# Calculated values of lattice parameter a and bulk modulus: crystals of space group R3m that contain chlorine

The following values of lattice parameter a and bulk modulus for 7 crystals of space group R3m that contain chlorine are calculated, not measured. The calculations used PET-MAD-S 1.6+D3(BJ) as implemented in UPET 0.3.1.

| crystal | a (Å) | bulk modulus (GPa) |
|---|---|---|
| KLaBr3Cl | 5.20 | 22.0 |
| KLaBr2Cl2 | 5.19 | 23.9 |
| KLaBrCl3 | 5.17 | 24.4 |
| CdHgPCl | 4.27 | 35.3 |
| AgBiPCl | 3.93 | 51.0 |
| BaCaNCl | 3.83 | 51.6 |
| BaSrCa2N2Cl2 | 3.79 | 54.8 |

Ordering the table by bulk modulus gives precisely the reverse sequence to ordering it by lattice parameter a. Splitting the table, the 3 crystals that contain potassium give a mean lattice parameter a of 5.19 Å, while the others give 3.96 Å.